### The lattice parameter c, lattice parameter b and mean nearest-neighbour distance of crystals of space group C2/c that contain chlorine

Here we collect calculated values of the lattice parameter c, lattice parameter b and mean nearest-neighbour distance for 6 crystals of space group C2/c that contain chlorine. Every value comes from PBEsol calculations run in Quantum ESPRESSO.

| crystal | c (Å) | b (Å) | mean nearest-neighbour distance (Å) |
|---|---|---|---|
| CaNiCl5 | 9.466 | 6.9392 | 2.3072 |
| CaTiCl5 | 9.253 | 7.7929 | 2.4243 |
| CaVCl5 | 9.097 | 7.7330 | 2.3857 |
| CaCrCl5 | 9.044 | 7.6153 | 2.3656 |
| CaCoCl5 | 8.964 | 7.2294 | 2.3018 |
| Hg2P3Cl | 7.584 | 8.8071 | 2.4116 |

The mean nearest-neighbour distance and the lattice parameter b tend to rise together: a larger mean nearest-neighbour distance mostly goes with a larger lattice parameter b. The trend does not hold for CaNiCl5 and CaCoCl5. Although the mean nearest-neighbour distance of CaNiCl5 is larger (2.3072 Å against 2.3018 Å), its lattice parameter b of 6.9392 Å is smaller than the 7.2294 Å of CaCoCl5. The lattice parameter b ranges from 6.9392 Å for CaNiCl5 up to 8.8071 Å for Hg2P3Cl.